**Distance to the site's neighbours and change in volume per atom across a set of point defects in crystals that contain sodium**

The table lists distance to the site's neighbours and change in volume per atom for 7 point defects in crystals that contain sodium, all calculated with PET-MAD-S 1.6 in UPET.

| crystal | crystal structure | defect | mean distance to neighbours (Å) | change in volume (%) |
|---|---|---|---|---|
| NaLiTa2O6 | R3 | Nb-doped, cell of 40 atoms | 1.9980 | 0.069 |
| Na3WN3 | Cc | Cd-doped, cell of 28 atoms | 2.3014 | −0.690 |
| Na2LiCuSe2 | P-6m2 | As-doped, cell of 54 atoms | 2.3195 | 0.303 |
| BaNaLi4Si2 | Pmm2 | 12.5% Ga | 2.6104 | −0.727 |
| NaLiAg2Cl4 | Pmm2 | Pb-doped, cell of 32 atoms | 2.8955 | 3.922 |
| NaScBi2Sb2 | Amm2 | 25% Pb | 3.2766 | −0.935 |
| NaBi2 | cubic Laves | 25% K | 4.0352 | 1.763 |

At the top of the range, NaBi2 with 25% K reaches a distance to the site's neighbours of 4.0352 Å. At the bottom stands Nb-doped NaLiTa2O6 with 1.9980 Å. In this table the change in volume per atom and the distance to the site's neighbours show no clear relation. A mean distance to the site's neighbours of 2.4558 Å belongs to the 4 crystals that contain lithium. For the remaining crystals it is 3.2044 Å.